**Calculated band gaps for crystals of space group Pmn2_1 that contain oxygen**

For 12 crystals of space group Pmn2_1 that contain oxygen we calculated the band gaps with r2SCAN in GPAW 26.7.0, and the results are gathered in the table below. While the other values are calculated, the mean atomic mass is read off from the composition given by the formula.

```
crystal    mean atomic mass (u)  band gap (eV)
TiSiO4                    23.32           2.05
TiNbO4                    34.13           0.00
InHO2                     36.96           2.54
ZrGeO4                    37.98           2.56
CdCu2SiO4                 41.45           0.00
TiWO5                     44.53           1.21
VWO5                      44.97           0.17
TiWO4                     49.28           0.00
WSnO5                     54.65           1.16
NbWO4                     56.79           0.00
LaLu2AlO6                 61.18           4.20
CdSnO2                    65.78           0.47
```

We could not find any clear connection between the mean atomic mass and the band gap in these crystals.